A table of crystals that contain lithium with their densities of states near the Fermi level

For this exercise, the densities of states near the Fermi level of 14 crystals that contain lithium were calculated with revPBE, using FLEUR MaX-R8.1, and collected in the table below. All crystal structures had been relaxed beforehand with PBEsol. Only the mean atomic mass was independent of the calculations, being fixed by the formula of each crystal.

```
crystal             DOS within 0.2 eV of the Fermi level (states/eV per atom)  mean atomic mass (u)
LiAgB2C2 (P-3m1)                                                         0.04                    27
LiAg3Pt2H4 (C2)                                                          0.12                    72
Li2Pt (P6_3/mmc)                                                         0.15                    70
Li3Al2 (R-3m)                                                            0.19                    15
LiAg3Sn2H4 (C2)                                                          0.20                    57
Li3In2 (R-3m)                                                            0.21                    50
LiAuB2C2 (P-3m1)                                                         0.27                    42
LiZn (CsCl type)                                                         0.30                    36
LiHg3 (Cu3Au type)                                                       0.32                   152
LiPb (CsCl type)                                                         0.34                   107
LiVO2 (R-3m)                                                             0.54                    22
Li2Fe2AsP (P4mm)                                                         0.56                    39
LiTiSe2 (P-3m1)                                                          0.57                    53
LiLuCu2 (Heusler)                                                        0.67                    77
```

In this table, the density of states near the Fermi level and the mean atomic mass showed no clear relation to each other. Averaged over the 3 crystals that contain silver, the density of states near the Fermi level was 0.12 states/eV per atom. The remaining crystals averaged 0.37 states/eV per atom.